**Point defects in crystals that contain silicon: distance to the site's neighbours and change in volume per atom**

Using VASP, the distance to the site's neighbours and change in volume per atom were calculated at the PBEsol level for 17 point defects in crystals that contain silicon, and the values are summarised in the following table.

```
crystal	crystal structure	defect	mean distance to neighbours (Å)	change in volume (%)
Si2GeSnO8	Immm	25% Al	1.90	1.811
SiC	P6_3mc	25% Ni	1.90	-0.276
SiGeO4	Cmmm	Ti-doped, −2.25% biaxial strain in the (001) plane, cell of 24 atoms	1.90	0.781
MoSiC2	P-4m2	12.5% Cr	1.96	-0.985
MgSiO3	R-3	Al-doped, cell of 40 atoms	2.02	1.220
Si3Ge2SnN8	Pm	Sb-doped, cell of 28 atoms	2.06	3.408
Hf2SiC	Imm2	O-doped, cell of 32 atoms	2.13	1.361
Si5Ge2	Cm	25% As	2.42	-0.345
Si5Ge2Sn3	R3m	6.67% P	2.45	-0.175
Si3Ge	Pmm2	In-doped, +1% biaxial strain in the (100) plane, cell of 32 atoms	2.53	0.822
Zr2CuAgSi4	P-4m2	Pt-doped, cell of 32 atoms	2.55	-0.265
TaSiAs	P4/nmm	Al-doped, cell of 24 atoms	2.58	0.717
WSi2	I4/mmm	Nb-doped, −0.5% biaxial strain in the (001) plane, cell of 27 atoms	2.62	0.551
ZrTi2PdSi4	Pm	6.25% Ge	2.64	0.610
HfTi3Si4	Pm	6.25% Al	2.64	0.772
SrAl2Si2	P-3m1	In-doped, cell of 30 atoms	2.71	1.888
Li2MgSi	P-43m	N-doped, cell of 32 atoms	3.02	-2.002
```

The data show no consistent trend linking the distance to the site's neighbours to the change in volume per atom. Although their changes in volume per atom are nearly equal, at 0.781 % for Ti-doped SiGeO4 and 0.772 % for HfTi3Si4 with 6.25% Al, the two crystals differ markedly in distance to the site's neighbours: 1.90 Å against 2.64 Å.